## Minimum direct gap, ionisation energy and electron affinity of single layers

For 7 single layers the calculated minimum direct gap, ionisation energy and electron affinity are given below. The calculations used PBEsol+D3 and were run in PySCF. The crystal structures had been relaxed with r2SCAN+D3(BJ) before these calculations.

```
crystal  minimum direct gap (eV)  ionisation energy (eV)  electron affinity (eV)
AlClO                        6.4                     7.8                   1.746
SiH                          2.4                     5.0                   2.918
GaSe                         2.1                     5.7                   3.760
InTe                         1.5                     5.4                   3.962
SiP                          1.9                     6.0                   4.206
BiSbTe3                      1.0                     5.2                   4.464
Bi2Se3                       1.3                     5.9                   5.091
```

The largest minimum direct gap in the table belongs to AlClO (6.4 eV), the smallest to BiSbTe3 (1.0 eV). Broadly, a larger electron affinity comes with a smaller minimum direct gap in this table, although the pattern is not strict. For SiP and InTe the order is different: SiP has the larger electron affinity (4.206 eV versus 3.962 eV), while its minimum direct gap (1.9 eV) is larger than that of InTe (1.5 eV).